For each of 6 point defects in crystals that contain silicon, the table gives the maximum shift of a host atom, defect formation energy, maximum gap near the Fermi level and outward shift of the neighbours as calculated with r2SCAN in VASP 6.6.1.

```
crystal    crystal structure                                                   defect  max. shift of a host atom (Å)  defect formation energy (eV)  max. gap near the Fermi level (eV)  mean outward shift of neighbours (Å)
Si5GeSn2                Cmm2                      Si-on-Ge antisite, cell of 32 atoms                           0.04                           0.1                                 0.4                                 -0.04
Si13Ge3                  R3m        Si-on-Ge antisite (site 3 of 3), cell of 32 atoms                           0.04                           0.0                                 0.7                                 -0.03
SiP                        –  Si-on-P antisite (site 3 of 3), sheet, cell of 36 atoms                           0.12                           2.2                                 0.9                                  0.06
TiSiC2                  P3m1        Ti-on-Si antisite (site 1 of 2), cell of 32 atoms                           0.11                           0.3                                 1.3                                  0.10
SiO2                  rutile                              O vacancy, cell of 23 atoms                           0.08                           2.6                                 4.2                                 -0.05
Hf2SiGeO8                I-4               Hf vacancy (site 2 of 2), cell of 23 atoms                           0.28                          19.6                                 5.3                                  0.14
```

The defect formation energies and maximum shifts of a host atom broadly rise together: crystals with a higher defect formation energy mostly show a larger maximum shift of a host atom. One departure from the tendency involves the O vacancy in SiO2 and the Si-on-P antisite in SiP. Although the O vacancy in SiO2 has the higher defect formation energy of the two, at 2.6 eV against 2.2 eV, its maximum shift of a host atom of 0.08 Å is smaller than the 0.12 Å of the Si-on-P antisite in SiP.

All defects are taken to be neutral, with energies referred to exchange of atoms with the pure elements.